Comparing work function and density of states near the Fermi level across sheets that contain sulfur

Here we have calculated the work function and density of states near the Fermi level for 13 sheets that contain sulfur, using r2SCAN as the method and the unnamed code as the program, and collected the results in a table. The geometry of each crystal was taken from a previous relaxation, which used PBE+D3(BJ) as its method.

| crystal | form | work function (eV) | DOS within 0.2 eV of the Fermi level (states/eV per atom) |
|---|---|---|---|
| VSnS4 | single layer | 6.29 | 0.327 |
| NbMoS4 | 3 layers | 6.25 | 0.454 |
| HfVS4 | 2 layers | 6.15 | 0.293 |
| VMoS4 | 2 layers | 6.12 | 0.495 |
| TaS2 | 5 layers | 6.09 | 0.722 |
| NbWS4 | single layer | 6.06 | 0.442 |
| Ta4MoS10 | 2 layers | 6.03 | 0.459 |
| NbWMo2S8 | 2 layers | 6.02 | 0.290 |
| NbSeS | 2 layers | 5.97 | 0.705 |
| VS2 | 2 layers | 5.61 | 0.707 |
| NbS2 | 5 layers | 5.49 | 0.547 |
| ReMoS4 | 4 layers | 4.52 | 0.435 |
| ReMo4S10 | 2 layers | 4.32 | 0.362 |

It is worth checking whether the density of states near the Fermi level and the work function are related, but in this table there is no clear connection between them. A similar density of states near the Fermi level does not guarantee a similar work function, as NbWS4 and ReMoS4 show. With 0.442 states/eV per atom and 0.435 states/eV per atom, their density of states near the Fermi level hardly differs, but the work function is 6.06 eV and 4.52 eV respectively. Of all the crystals listed, TaS2 has the highest density of states near the Fermi level (0.722 states/eV per atom) and NbWMo2S8 the lowest (0.290 states/eV per atom).